## Maximum atomic spin moment and gap between filled and empty levels for lead-doped crystals

Calculated values of maximum atomic spin moment and gap between filled and empty levels for 11 lead-doped crystals follow. Method: PBE. Program: CP2K. Before these calculations, each structure was relaxed with PBEsol.

| crystal | crystal structure | defect | max. spin moment of an atom (μB) | gap between filled and empty levels (eV) |
|---|---|---|---|---|
| GaCo3SnS2 | R-3m | Pb-doped, cell of 28 atoms | 0.110 | 0.0 |
| Sc3In2N5 | C2/m | Pb-doped, cell of 30 atoms | 0.252 | 0.0 |
| ScAl4InN6 | Cm | Pb-doped, cell of 36 atoms | 0.259 | 0.0 |
| ScAlBi2O6 | R-3 | Pb-doped, cell of 40 atoms | 0.262 | 0.1 |
| ScInN2 | R-3m | Pb-doped, −2% biaxial strain in the (0001) plane, cell of 28 atoms | 0.324 | 0.0 |
| AlGaO3 | C2/m | Pb-doped, cell of 30 atoms | 0.416 | 0.0 |
| NaScO2 | R-3m | Pb-doped, +4.5% biaxial strain in the (0001) plane, cell of 28 atoms | 0.437 | 0.0 |
| Al3GaO6 | Cm | Pb-doped, cell of 30 atoms | 0.439 | 0.1 |
| Tl2SiF6 | Fm-3m | Pb-doped, cell of 36 atoms | 0.899 | 0.4 |
| BiFeO3 | R3c | Pb-doped, cell of 30 atoms | 3.875 | 0.0 |
| AlFeBi2O6 | R3 | Pb-doped, cell of 40 atoms | 4.028 | 0.0 |

The maximum atomic spin moment shows no clear dependence on the gap between filled and empty levels in these data. Of the crystals, 3 contain bismuth. Their mean maximum atomic spin moment is 2.722 μB, against 0.392 μB for the rest.